For 9 crystals that contain oxygen, the Young's modulus, extinction coefficient at 193 nm and elastic constant C13 were calculated with PBEsol, using VASP. The results are gathered in the table below.

| crystal | structure | Young's modulus (GPa) | extinction coefficient at 193 nm | C13 (GPa) |
|---|---|---|---|---|
| BaW2O6 | P-31m | 60.89 | 0.8 | 53 |
| AlAgO2 | R-3m | 173.79 | 0.9 | 74 |
| Ba2ZrTiO6 | P4/mmm | 264.05 | 1.1 | 94 |
| ScAgO2 | R-3m | 108.14 | 1.2 | 91 |
| LiNbO3 | P4mm | 159.36 | 1.2 | 75 |
| Li2TaBiO6 | R3 | 199.62 | 1.2 | 78 |
| SrCaSn2O6 | P4/mmm | 223.23 | 1.3 | 82 |
| Sr2ZrSnO6 | P4/mmm | 234.53 | 1.4 | 80 |
| TiSnO3 | P4mm | 98.81 | 2.2 | 61 |

If we compare the Young's modulus with the extinction coefficient at 193 nm, no clear pattern appears in this set of crystals. On average, the extinction coefficient at 193 nm is 1.6 for the 3 crystals that contain tin and 1.1 for the rest.